### Computed volume per atom and maximum atomic spin moment of crystals of space group P-3m1

This table covers 13 crystals of space group P-3m1. Their volume per atom and maximum atomic spin moment were obtained from calculations with PBEsol in VASP. These calculations do not show whether every crystal listed can actually be made. Some are known only on paper.

| crystal | volume per atom (Å³) | max. spin moment of an atom (μB) |
|---|---|---|
| ZnCu2SiO4 | 10.65 | 0.081 |
| Ga2Ni9Ge | 10.98 | 0.197 |
| Co2N3 | 8.04 | 0.377 |
| Ni2Cu | 10.68 | 0.647 |
| LaTiAl2O6 | 11.51 | 0.875 |
| Sr2VSnS6 | 22.10 | 1.072 |
| Sr2TiVTe6 | 28.82 | 1.175 |
| CsVMo2O8 | 18.41 | 1.530 |
| CaMn2P2 | 16.12 | 1.725 |
| TiCo | 13.22 | 1.769 |
| Cr3CN2 | 8.32 | 1.894 |
| TiCrSb2 | 20.25 | 2.418 |
| Mg4CdCoO6 | 9.88 | 2.555 |

Of all entries, the largest volume per atom belongs to Sr2TiVTe6 (28.82 Å³) and the smallest volume per atom to Co2N3 (8.04 Å³). The table shows no clear relation between the maximum atomic spin moment and the volume per atom. Averaged over the 3 crystals that contain vanadium, the volume per atom is 23.11 Å³, compared with 11.96 Å³ for the remaining entries.